### Computed band gaps of selected crystals that contain yttrium

Below are the band gaps of 7 crystals that contain yttrium. The values are results of HSE06 calculations carried out with the unnamed code. Structural relaxation had been carried out beforehand with r2SCAN. Unlike the other columns, the mean atomic mass is not calculated but taken from the formula.

| crystal | structure | band gap (eV) | mean atomic mass (u) |
|---|---|---|---|
| LiYO2 | P6_3/mmc | 4.859 | 31.96 |
| YCuO2 | P6_3/mmc | 3.945 | 46.11 |
| YAgO2 | P6_3/mmc | 3.853 | 57.19 |
| YAuO2 | P6_3/mmc | 3.650 | 79.47 |
| Y4TaN5 | I4 | 0.000 | 60.66 |
| YCu2Si2 | I4/mmm | 0.000 | 54.43 |
| YGaPt2 | P6_3/mmc | 0.000 | 137.20 |

The band gap decreases steadily along YCuO2 3.945 eV, YAgO2 3.853 eV, YAuO2 3.650 eV, in which a single element is replaced by the heavier members of its group. There is a tendency for the mean atomic mass to be lower in crystals whose band gap is larger. YAuO2 has a larger band gap than YCu2Si2 (3.650 eV against 0.000 eV), but its mean atomic mass is higher (79.47 u against 54.43 u). Of the crystals in the table, 4 contain oxygen. Their mean band gap is 4.077 eV, while that of the others is 0.000 eV.